**Crystals that contain palladium: density of states near the Fermi level and Fermi velocity**

The table lists density of states near the Fermi level and Fermi velocity for 12 crystals that contain palladium, calculated with LDA in Elk 10.4.9. The calculations use structures relaxed with PBEsol. The mean atomic mass is not a calculated result but follows from the formula.

```
crystal   structure  DOS within 0.2 eV of the Fermi level (states/eV per atom)  mean atomic mass (u)  mean Fermi velocity (×10⁵ m/s)
LiAl2Pd     Heusler                                                        0.2                  41.8                            10.7
Au3Pd    Cu3Au type                                                        0.3                 174.3                             8.4
LiPd      CsCl type                                                        0.4                  56.7                             7.4
Li2GaPd       F-43m                                                        0.4                  47.5                             8.5
Li2AlPd       F-43m                                                        0.4                  36.8                             8.4
PdSe      NiAs type                                                        0.5                  92.7                             4.7
InNiPd2       F-43m                                                        0.5                  96.6                             5.1
LaPd2Si        R-3m                                                        0.5                  95.0                             5.6
Ni2PdSn     Heusler                                                        0.6                  85.6                             5.7
ScPd3    Cu3Au type                                                        0.7                  91.1                             3.7
AgPd3          Cmmm                                                        1.1                 106.8                             3.3
PdRh         P4/mmm                                                        1.7                 104.7                             3.6
```

A higher density of states near the Fermi level generally goes with a lower Fermi velocity in this set. One exception is Ni2PdSn compared with PdSe: its density of states near the Fermi level is higher (0.6 states/eV per atom against 0.5 states/eV per atom), but its Fermi velocity is higher (5.7 ×10⁵ m/s against 4.7 ×10⁵ m/s). LiAl2Pd has the highest Fermi velocity in the table, 10.7 ×10⁵ m/s. The lowest Fermi velocity, 3.3 ×10⁵ m/s, belongs to AgPd3. Averaged over the 4 crystals that contain lithium, the Fermi velocity is 8.8 ×10⁵ m/s. For the rest it is 5.0 ×10⁵ m/s.